# Crystals that contain arsenic: shear modulus, maximum zone-centre phonon frequency without LO shift and transverse speed of sound

Using PET-OMAD-S in UPET, we calculated the shear modulus, maximum zone-centre phonon frequency without LO shift and transverse speed of sound of 11 crystals that contain arsenic, and the results are listed below. For mean atomic mass, the formula is all that is needed, so this column is not a calculated property.

| crystal | shear modulus (GPa) | max. phonon at Γ, no LO shift (cm⁻¹) | transverse speed of sound (km/s) | mean atomic mass (u) |
|---|---|---|---|---|
| Lu4Sb2AsP (P2/m) | 21 | 237.21 | 1.5 | 131.16 |
| Al3SbAsP (Imm2) | 33 | 396.78 | 3.0 | 51.43 |
| TaNb5As6 (P-6m2) | 88 | 278.68 | 3.2 | 91.25 |
| TaAs2 (I4/mmm) | 84 | 220.70 | 2.7 | 110.26 |
| HfNb2MoAs4 (Pmm2) | 90 | 274.66 | 3.1 | 94.99 |
| PtAs2 (Pa-3) | 77 | 274.86 | 2.7 | 114.97 |
| In3SbAs2 (P3m1) | 22 | 206.28 | 2.0 | 102.68 |
| Al3Ga2In2As7 (I-4m2) | 31 | 365.62 | 2.6 | 69.61 |
| NbWAsP3 (Cm) | 99 | 415.07 | 3.5 | 74.10 |
| Al2In4SbAs5 (Cm) | 26 | 342.99 | 2.3 | 84.13 |
| AlGaBiAs (I2_12_12_1) | 27 | 333.25 | 2.1 | 95.15 |

There is a general tendency for the mean atomic mass to be lower in crystals whose maximum zone-centre phonon frequency without LO shift is higher. Exceptions exist. For Lu4Sb2AsP, the maximum zone-centre phonon frequency without LO shift is 237.21 cm⁻¹ and the mean atomic mass 131.16 u, for In3SbAs2 they are 206.28 cm⁻¹ and 102.68 u, so the maximum zone-centre phonon frequency without LO shift of Lu4Sb2AsP is higher while its mean atomic mass is higher.